For 9 crystals of three elements, the table gives the band gaps obtained from LDA calculations in FLEUR. Relaxation of the crystal structures had been done beforehand with HSE06+D3. Mean atomic masses in the table follow directly from the formulas and are not results of the calculations.

| crystal | structure | mean atomic mass (u) | band gap (eV) |
|---|---|---|---|
| Bi2Te2Se | R-3m | 150.43 | 0.158 |
| Bi4Sb2Se3 | P-3m1 | 146.26 | 0.356 |
| Bi4As2Se3 | P-3m1 | 135.85 | 0.287 |
| As2Te2Se | R-3m | 96.80 | 0.330 |
| BaPbO2 | Pmc2_1 | 94.13 | 1.657 |
| ScSiTe3 | P-31m | 91.17 | 0.481 |
| Cu2SnCl6 | R-3 | 50.94 | 0.766 |
| ZrCu2Cl6 | R-3 | 47.89 | 1.611 |
| MoH3F3 | R3m | 22.28 | 2.212 |

At 2.212 eV, the band gap of MoH3F3 is the largest in the set. That of Bi2Te2Se, 0.158 eV, is the smallest. In general, a larger band gap goes with a lower mean atomic mass in this table.

With a band gap of 1.657 eV, BaPbO2 exceeds Cu2SnCl6 (0.766 eV) in this respect, yet the mean atomic mass of BaPbO2, 94.13 u, is higher than that of Cu2SnCl6, 50.94 u. Averaged over the 4 crystals that contain selenium, the band gap comes to 0.283 eV. For the others the mean is 1.345 eV.